We consider here 9 crystals that contain gold, whose density, effective electron mass, formation energy and effective hole mass were computed with PBEsol in VASP 6.6.1 and are listed in the table that follows.

| crystal | density (g/cm³) | electron mass (mₑ) | formation energy (eV/atom) | hole mass (mₑ) |
|---|---|---|---|---|
| Au4PF (P-43m) | 10.6 | 0.14 | 0.05 | 0.2 |
| CrAuO2 (C2/m) | 10.1 | 0.86 | -1.32 | 0.7 |
| AlAuO3 (C2/c) | 8.0 | 1.00 | -1.43 | 1.7 |
| TaAu3S4 (P-43m) | 7.4 | 0.22 | -0.36 | 0.5 |
| AuBS2 (I-42d) | 7.2 | 0.23 | -0.13 | 0.6 |
| NaAuBr2 (R-3m) | 6.5 | 0.24 | -0.72 | 0.9 |
| Al3InCu2Au2Te8 (C2) | 6.2 | 0.05 | -0.24 | 0.1 |
| AuCSN (P6_3mc) | 5.1 | 0.49 | 0.45 | 0.6 |
| K6Au2Si3Ge5 (Pm) | 3.8 | 0.73 | -0.22 | 0.5 |

There is a general tendency for the effective electron mass to be larger in those crystals whose effective hole mass is larger. Compare AuBS2 with K6Au2Si3Ge5: the effective hole mass is larger for AuBS2 (0.6 mₑ, against 0.5 mₑ), whereas the effective electron mass is smaller (0.23 mₑ, against 0.73 mₑ).